This report covers 13 crystals that contain palladium. For each of them I calculated the maximum atomic spin moment, density and volume per atom with PBE in VASP, and the table gives the values.

```
crystal             max. spin moment of an atom (μB)  density (g/cm³)  volume per atom (Å³)
CoNiPd2 (P-6m2)                                  2.0            10.25                  13.4
Fe3Pd2 (I4/mmm)                                  2.9             9.43                  13.4
MnFe2Ni8Pd (P4mm)                                3.4             8.84                  11.6
Ni7Pd (Fm-3m)                                    0.7             9.32                  11.5
MnPdSb (I-4m2)                                   4.0             7.75                  20.2
Co2Pd (P-6m2)                                    1.9             9.87                  12.6
Co2PdPt (Cmmm)                                   1.9            13.01                  13.4
MnFe2CoPd8 (Pmm2)                                3.8            10.31                  14.5
Fe3Pd (Cu3Au type)                               2.7             8.77                  13.0
Co2Pd2N (P4/mmm)                                 1.6             9.49                  12.1
MnFePd2 (I-4m2)                                  3.8             9.28                  14.5
FePd (NiAs type)                                 2.9             9.68                  13.9
MnFeCoPd (P4mm)                                  3.5             8.74                  13.1
```

The volume per atom ranges from 11.5 Å³ for Ni7Pd to 20.2 Å³ for MnPdSb. On the whole, a larger volume per atom is mostly found in the crystals whose maximum atomic spin moment is larger. The trend fails for MnFe2Ni8Pd and Co2PdPt. MnFe2Ni8Pd leads in maximum atomic spin moment, 3.4 μB to 1.9 μB, and yet its volume per atom of 11.6 Å³ is smaller than the 13.4 Å³ of Co2PdPt.